Below are 9 crystals that contain tungsten. We calculated their shear modulus, transverse speed of sound and mean nearest-neighbour distance with PET-MAD-S 1.6, using UPET 0.3.1.

| crystal | structure | shear modulus (GPa) | transverse speed of sound (km/s) | mean nearest-neighbour distance (Å) |
|---|---|---|---|---|
| W3Mo2Si10 | Fmmm | 176.60 | 4.553 | 2.58 |
| WMoB4 | P-6m2 | 194.22 | 4.456 | 1.94 |
| Nb2WCN2 | P3m1 | 200.24 | 4.372 | 2.20 |
| WSiGe | Cmme | 154.19 | 3.729 | 2.61 |
| VWGe4 | C2/m | 132.34 | 3.658 | 2.66 |
| Zr3WO8 | P1 | 90.13 | 3.554 | 2.07 |
| TaWMoN3 | Amm2 | 137.78 | 3.198 | 2.18 |
| Al4CuW | I4/mmm | 53.92 | 3.105 | 2.58 |
| Nb2W3 | Fmmm | 81.86 | 2.365 | 2.75 |

Of all crystals in the table, Nb2WCN2 has the highest shear modulus (200.24 GPa). Al4CuW has the lowest shear modulus (53.92 GPa). Crystals with a higher transverse speed of sound tend to have a higher shear modulus as well. Take W3Mo2Si10 and Nb2WCN2. The transverse speed of sound of W3Mo2Si10 is higher (4.553 km/s vs. 4.372 km/s), but its shear modulus is lower (176.60 GPa vs. 200.24 GPa). This goes against the trend. Group the crystals by whether they contain molybdenum. The 3 that do have a mean shear modulus of 169.53 GPa. Those that do not have a mean of 118.78 GPa.